# Data set: shear modulus, linear thermal expansion coefficient at 300 K and bulk modulus of crystals that contain tin

The data set covers 11 crystals that contain tin. Their shear modulus, linear thermal expansion coefficient at 300 K and bulk modulus are computed values, from PET-OMAD-S calculations run in UPET.

```
crystal                shear modulus (GPa)  linear thermal expansion at 300 K (×10⁻⁶/K)  bulk modulus (GPa)
HfSnO4 (I4_1md)                      73.90                                            3              198.21
ZrPdSn (half-Heusler)                50.76                                            9              123.13
Cs2HgSnTe4 (I-42m)                    8.51                                           39               15.47
LiAlSn (half-Heusler)                28.33                                           15               44.08
LaYSn6 (Fm-3m)                       14.20                                           17               57.73
SnC (wurtzite)                       76.70                                            4              124.73
Na2AuSn (F-43m)                      16.32                                           37               43.86
Mg2Cu2SnSb (P-4m2)                   38.63                                           18               69.38
ZrHf3Ni4Sn4 (P-43m)                  70.33                                            8              124.63
Cu3Sn (Cu3Au type)                   34.53                                           24              112.93
Ta6SnSb (Pm-3)                       77.44                                            8              183.62
```

At 198.21 GPa, the bulk modulus of HfSnO4 is the highest in the table, whereas that of Cs2HgSnTe4, at 15.47 GPa, is the lowest. Crystals with a higher shear modulus generally also have a higher bulk modulus, although the pattern is not without exceptions. LiAlSn and LaYSn6 go against this tendency. The shear modulus of LiAlSn is higher (28.33 GPa compared with 14.20 GPa), but its bulk modulus, at 44.08 GPa, is lower than the 57.73 GPa of LaYSn6.